# Calculated density, formation energy and mean nearest-neighbour distance of crystals that contain nickel

This section collects density, formation energy and mean nearest-neighbour distance for 11 crystals that contain nickel. All values are my own PET-OMat-S results from UPET 0.3.1.

```json
[
  {"crystal": "Co3NiSi2Ge2", "structure": "Pm", "density (g/cm³)": 7.2, "formation energy (eV/atom)": -0.3688, "mean nearest-neighbour distance (Å)": 2.306},
  {"crystal": "FeNi5", "structure": "Pmmm", "density (g/cm³)": 8.9, "formation energy (eV/atom)": -0.0375, "mean nearest-neighbour distance (Å)": 2.483},
  {"crystal": "Fe2Ni3", "structure": "P-3m1", "density (g/cm³)": 8.6, "formation energy (eV/atom)": 0.0174, "mean nearest-neighbour distance (Å)": 2.493},
  {"crystal": "Ni3PtGe4", "structure": "R3", "density (g/cm³)": 9.8, "formation energy (eV/atom)": -0.1717, "mean nearest-neighbour distance (Å)": 2.515},
  {"crystal": "Ni7W", "structure": "Fm-3m", "density (g/cm³)": 10.9, "formation energy (eV/atom)": 0.0081, "mean nearest-neighbour distance (Å)": 2.524},
  {"crystal": "Mn2FeNi4Pt", "structure": "Pmm2", "density (g/cm³)": 10.3, "formation energy (eV/atom)": -0.1383, "mean nearest-neighbour distance (Å)": 2.527},
  {"crystal": "Li2NiAs2", "structure": "Cmcm", "density (g/cm³)": 4.4, "formation energy (eV/atom)": -0.4627, "mean nearest-neighbour distance (Å)": 2.527},
  {"crystal": "Al3NiRu2", "structure": "P-3m1", "density (g/cm³)": 7.3, "formation energy (eV/atom)": -0.7041, "mean nearest-neighbour distance (Å)": 2.542},
  {"crystal": "Ni2WMo2", "structure": "C2/m", "density (g/cm³)": 11.8, "formation energy (eV/atom)": 0.0830, "mean nearest-neighbour distance (Å)": 2.605},
  {"crystal": "Co2NiPt4Ir", "structure": "P4/mmm", "density (g/cm³)": 17.0, "formation energy (eV/atom)": 0.0936, "mean nearest-neighbour distance (Å)": 2.645},
  {"crystal": "Ni2Ir7", "structure": "P-31m", "density (g/cm³)": 19.5, "formation energy (eV/atom)": 0.0353, "mean nearest-neighbour distance (Å)": 2.660}
]
```

I find the largest value of formation energy for Co2NiPt4Ir, 0.0936 eV/atom, and the smallest for Al3NiRu2, −0.7041 eV/atom. As a rule, a higher density goes with a higher formation energy in this table, with some exceptions. Mn2FeNi4Pt and Fe2Ni3 go against this: Mn2FeNi4Pt has the higher density of the two (10.3 g/cm³ against 8.6 g/cm³), yet its formation energy is lower (−0.1383 eV/atom against 0.0174 eV/atom). With density values of 7.2 g/cm³ and 7.3 g/cm³, Co3NiSi2Ge2 and Al3NiRu2 are almost equal in this respect, yet their formation energy differs clearly: −0.3688 eV/atom against −0.7041 eV/atom.